I calculated the Young's modulus, elastic constant C44, minimum optical phonon frequency and Poisson's ratio of 12 crystals that contain titanium with PET-OMat-S. The program used was UPET. The results are collected in the table.

\begin{tabular}{lrrrr}
\hline
crystal & Young's modulus (GPa) & C44 (GPa) & min. optical phonon at Γ (cm⁻¹) & Poisson's ratio \\
\hline
Ti2AlRu (Heusler) & 83 & 58.1 & 115 & 0.40 \\
HfTiGe2 (R-3m) & 91 & 71.8 & 146 & 0.36 \\
Ti2SiGe (P-6m2) & 99 & 100.4 & 178 & 0.33 \\
Ti2AlAg (I4/mmm) & 99 & 82.6 & 150 & 0.34 \\
TiAl2Co (R-3m) & 108 & 45.9 & 90 & 0.34 \\
TiAl2Rh (R-3m) & 109 & 42.3 & 84 & 0.35 \\
TiGa2Ag (P4/mmm) & 127 & 51.1 & 106 & 0.29 \\
TiAl5WMo (P4/mmm) & 133 & 75.9 & 108 & 0.34 \\
Ti4MoAs4C (P3m1) & 156 & 82.0 & 61 & 0.31 \\
Ti3Al2Mo3 (R32) & 163 & 74.2 & 103 & 0.32 \\
ZrHfTi4N6 (P3m1) & 368 & 167.1 & 84 & 0.26 \\
TiTa4N5 (P-6m2) & 513 & 172.5 & 74 & 0.23 \\
\hline
\end{tabular}

When the Poisson's ratio is higher, the Young's modulus is usually lower. One exception can be seen when TiAl2Rh is compared with Ti2SiGe. TiAl2Rh has the higher Poisson's ratio, 0.35 against 0.33. But its Young's modulus is higher, 109 GPa against 99 GPa. The highest Poisson's ratio in the table belongs to Ti2AlRu (0.40). The lowest Poisson's ratio belongs to TiTa4N5 (0.23). A mean Poisson's ratio of 0.35 is found for the 6 crystals that contain aluminium. The remaining crystals give a mean of 0.30.